We have now completed PBE+D4 calculations in VASP for 6 crystals with the zinc-blende structure, and the table below gives the resulting mean nearest-neighbour distance, transverse speed of sound, elastic constant C44 and shear modulus for each of them.

```
crystal,mean nearest-neighbour distance (Å),transverse speed of sound (km/s),C44 (GPa),shear modulus (GPa)
AlSb,2.6647,2.628,37.82,29.27
GaSb,2.6457,2.253,36.06,28.32
InP,2.5508,2.568,42.53,31.27
GaAs,2.4527,2.847,55.39,42.85
AlP,2.3600,4.466,62.38,47.43
GaP,2.3522,3.586,68.65,53.65
```

On the whole, crystals with a larger mean nearest-neighbour distance tend to have a lower elastic constant C44, although the trend is not without exceptions. This tendency does not hold everywhere. AlSb has a larger mean nearest-neighbour distance than GaSb (2.6647 Å against 2.6457 Å), yet its elastic constant C44 of 37.82 GPa is higher than the 36.06 GPa of GaSb. The largest mean nearest-neighbour distance in the table belongs to AlSb (2.6647 Å), and the smallest to GaP (2.3522 Å). The values AlP 2.3600 Å, GaP 2.3522 Å, InP 2.5508 Å, where one element is replaced by the next one down its group, show no steady trend in the mean nearest-neighbour distance.